**Calculated elastic constant C33, electronic permittivity and elastic constant C11 of crystals of four elements**

Listed: 16 crystals of four elements, with their elastic constant C33, electronic permittivity and elastic constant C11 from LDA calculations in VASP 6.6.1.

| crystal | structure | C33 (GPa) | electronic relative permittivity | C11 (GPa) |
|---|---|---|---|---|
| CsKHI | P4mm | 21.83 | 2.9 | 19.7 |
| AlGa2InO6 | R3 | 334.86 | 4.1 | 390.4 |
| MgZnSn2O6 | R3 | 236.53 | 4.2 | 312.8 |
| Hf2SiSnO8 | I-4m2 | 473.12 | 4.3 | 359.6 |
| Ca2ZrSnO6 | P4/mmm | 357.97 | 4.3 | 293.1 |
| MgHf2ZnO6 | R3 | 243.06 | 4.3 | 322.9 |
| ScZnInO4 | R3m | 241.35 | 4.6 | 268.1 |
| Ca2TaAlO6 | P4/mmm | 352.97 | 4.6 | 441.4 |
| TaNbB2O8 | I-4m2 | 659.24 | 5.5 | 607.3 |
| ScAlCu2O4 | P-3m1 | 522.09 | 5.9 | 246.8 |
| ScGaCu2O4 | P-3m1 | 485.12 | 6.0 | 233.9 |
| NaTi2BiO6 | P4mm | 106.42 | 6.1 | 273.8 |
| ScAlBi2O6 | R3 | 184.17 | 6.3 | 272.6 |
| Li2ZrMoO6 | R-3 | 252.56 | 6.4 | 250.8 |
| SnPbBi2O6 | R3 | 61.36 | 6.8 | 169.8 |
| YScInN3 | P3m1 | 359.14 | 9.4 | 374.5 |

Of all entries, YScInN3 has the highest electronic permittivity and CsKHI the lowest: 9.4 and 2.9. Electronic permittivity and elastic constant C11 appear unrelated in these data. The 5 crystals that contain scandium have a mean electronic permittivity of 6.4, the others one of 4.9.